## Films with (110) faces and their calculated minimum direct gap, electron affinity and mean nearest-neighbour distance

The following table reports calculated minimum direct gap, electron affinity and mean nearest-neighbour distance for 11 films with (110) faces. The calculations were made with r2SCAN, and the unnamed code was used throughout.

| crystal | crystal structure | film | minimum direct gap (eV) | electron affinity (eV) | mean nearest-neighbour distance (Å) |
|---|---|---|---|---|---|
| NbBiO4(110) | Cmc2_1 | 7.6 Å | 3.143 | 4.12 | 1.9719 |
| Li5Zn7Cu2P7(110) | – | 14 Å, Cu at the surface | 1.008 | 4.06 | 2.4237 |
| MgHgTe2(110) | I-42d | 13.7 Å | 1.661 | 3.95 | 2.7747 |
| CuI(110) | zinc blende | 10.6 Å | 2.023 | 2.79 | 2.5531 |
| ZnCN2(110) | I-42d | 9.3 Å | 4.020 | 2.74 | 1.3937 |
| MgO(110) | rock salt | 22.3 Å | 2.760 | 2.07 | 2.0724 |
| TiO2(110) | rutile | 6.5 Å | 2.817 | 5.00 | 1.8473 |
| Ba4P2O(110) | Cmce | 6.5 Å | 1.066 | 1.46 | 2.7607 |
| HgZnTe2(110) | I-42d | 11.1 Å | 1.311 | 3.94 | 2.6610 |
| ZnCdO2(110) | P4/mmm | 6.9 Å | 1.946 | 4.39 | 2.1602 |
| ZnBeTe2(110) | I-42d | 10.3 Å | 2.514 | 3.32 | 2.4659 |

The largest mean nearest-neighbour distance in the table belongs to MgHgTe2(110) (2.7747 Å). The smallest is that of ZnCN2(110) (1.3937 Å). As a rule, the mean nearest-neighbour distance and the minimum direct gap move in opposite directions in this table, although individual crystals may depart from this. Compare MgHgTe2(110) and Li5Zn7Cu2P7(110): the mean nearest-neighbour distance is larger for MgHgTe2(110) (2.7747 Å against 2.4237 Å), whereas the minimum direct gap of MgHgTe2(110) is larger (1.661 eV against 1.008 eV). This does not follow the tendency. Although the mean nearest-neighbour distance of Li5Zn7Cu2P7(110) (2.4237 Å) is close to that of ZnBeTe2(110) (2.4659 Å), their minimum direct gaps differ markedly: 1.008 eV against 2.514 eV.